### Overview of density, minimum direct gap and volume per atom for crystals that contain lithium

The table below gives the density, minimum direct gap and volume per atom of 9 crystals that contain lithium, all calculated with MS2 in GPAW.

| crystal | structure | density (g/cm³) | minimum direct gap (eV) | volume per atom (Å³) |
|---|---|---|---|---|
| Li3AlH6 | R-3 | 1.1 | 4.432 | 8.5 |
| Li2S | antifluorite | 1.7 | 5.023 | 15.2 |
| Li2O | antifluorite | 2.0 | 5.512 | 8.2 |
| LiAlGe | half-Heusler | 3.3 | 2.010 | 17.8 |
| BaLiP | P-6m2 | 3.9 | 0.955 | 25.2 |
| LiAlSn | half-Heusler | 3.9 | 1.703 | 21.8 |
| LiInTe2 | P-4m2 | 4.8 | 1.271 | 32.6 |
| LiGaO2 | R-3m | 5.0 | 4.325 | 9.0 |
| LiHfAlPd | F-43m | 8.6 | 1.315 | 15.5 |

On the whole, crystals with a larger minimum direct gap have a smaller volume per atom, though not without exceptions. Take Li2S and Li3AlH6, which do not fit: the minimum direct gap of Li2S is larger (5.023 eV, against 4.432 eV for Li3AlH6), whilst its volume per atom is larger (15.2 Å³, against 8.5 Å³). The volume per atom is largest for LiInTe2, at 32.6 Å³, and smallest for Li2O, at 8.2 Å³.